Let's start with the table. It holds the bulk modulus, electron mean free path at 300 K and basal-plane phonon-limited resistivity at 300 K of 7 crystals that contain titanium, all computed with PBEsol in the unnamed code.

| crystal | structure | bulk modulus (GPa) | electron mean free path at 300 K (nm) | basal-plane phonon-limited resistivity at 300 K (μΩ cm) |
|---|---|---|---|---|
| TiTaNb2C4 | P4/mmm | 316 | 5.3 | 16.01 |
| TiRuMo2N4 | P3m1 | 312 | 3.4 | 27.39 |
| Ti3C2N | I4/mmm | 281 | 9.0 | 14.38 |
| TiCo6Mo | P-6m2 | 269 | 7.8 | 14.73 |
| HfTiSi | P4/nmm | 148 | 3.9 | 28.34 |
| TiAl5Co | P4/mmm | 121 | 12.9 | 10.68 |
| TiAl | NiAs type | 111 | 2.6 | 32.15 |

The basal-plane phonon-limited resistivity at 300 K and the bulk modulus seem unrelated for these crystals, at least in any way the table makes clear. The bulk modulus is highest for TiTaNb2C4 (316 GPa) and lowest for TiAl (111 GPa).